# The Young's modulus and volume per atom of elemental crystals

Set out below are the Young's modulus and volume per atom of 17 elemental crystals. Every value was calculated with VASP, using PBE+rVV10L.

| crystal | structure | Young's modulus (GPa) | volume per atom (Å³) |
|---|---|---|---|
| Bi | Pm-3m | 45.30 | 34.53 |
| Pd | fcc | 131.64 | 15.05 |
| Au | fcc | 60.37 | 17.66 |
| Ta | bcc | 183.13 | 18.14 |
| Sn | fcc | 16.64 | 27.51 |
| Se | P3_221 | 34.37 | 25.88 |
| Co | fcc | 275.60 | 10.77 |
| Fe | fcc | 359.95 | 10.44 |
| Te | P3_221 | 48.58 | 33.46 |
| Rh | fcc | 403.74 | 13.88 |
| As | Pm-3m | 101.43 | 20.14 |
| Cu | fcc | 142.97 | 11.81 |
| Pt | fcc | 164.28 | 15.46 |
| Ru | fcc | 488.29 | 13.70 |
| Ni | fcc | 253.70 | 10.74 |
| Ag | fcc | 84.16 | 17.38 |
| Ge | Pm-3m | 64.02 | 19.87 |

There is a general tendency for the volume per atom to be smaller in those crystals whose Young's modulus is higher. Compare Ta with Pd. With 183.13 GPa against 131.64 GPa, Ta has a higher Young's modulus, yet its volume per atom of 18.14 Å³ is larger than the 15.05 Å³ of Pd.